The table lists the electron affinity, minimum direct gap and ionisation energy of 11 films that contain selenium, calculated with MS2 in VASP 6.6.1. The crystal structures had been relaxed with PBEsol beforehand.

| crystal | crystal structure | film | electron affinity (eV) | minimum direct gap (eV) | ionisation energy (eV) |
|---|---|---|---|---|---|
| Zr3Se2O4(100) | – | 8 Å, Se at the surface | 4.560 | 2.280 | 6.678 |
| BaTiSe3(11-20) | P3m1 | 4.5 Å | 3.313 | 1.947 | 5.190 |
| Cd3Se2S(10-10) | – | 11 Å, S at the surface | 4.404 | 1.588 | 5.992 |
| Ba2PbSe3(001) | – | 9 Å, Ba at the surface | 2.294 | 1.383 | 3.677 |
| Sr2PbSe3(001) | – | 9 Å, Sr at the surface | 2.718 | 1.349 | 4.066 |
| CdSe(10-10) | wurtzite | 18.7 Å | 4.540 | 1.277 | 5.818 |
| Bi2Se3(100) | Pnma | 11.7 Å | 4.252 | 1.218 | 5.387 |
| InCuSe2(110) | I-42d | 6.1 Å | 4.500 | 1.019 | 5.198 |
| PbSe(001) | – | 9 Å, Pb at the surface | 3.665 | 0.915 | 4.580 |
| Sn2SeS(11-20) | R-3m | 8.3 Å | 3.813 | 0.902 | 4.630 |
| Sb4Te5Se(010) | C2/m | 8.5 Å | 4.165 | 0.789 | 4.857 |

Highest value of electron affinity: Zr3Se2O4(100), 4.560 eV. Lowest value: Ba2PbSe3(001), 2.294 eV. Crystals with a higher ionisation energy mostly have a larger electron affinity as well. An exception: BaTiSe3(11-20), with a higher ionisation energy than Sn2SeS(11-20) (5.190 eV against 4.630 eV), has an electron affinity of 3.313 eV, which is smaller than the 3.813 eV of Sn2SeS(11-20). The ionisation energy is almost equal for BaTiSe3(11-20) and InCuSe2(110), at 5.190 eV and 5.198 eV. Their electron affinity differs clearly: 3.313 eV against 4.500 eV.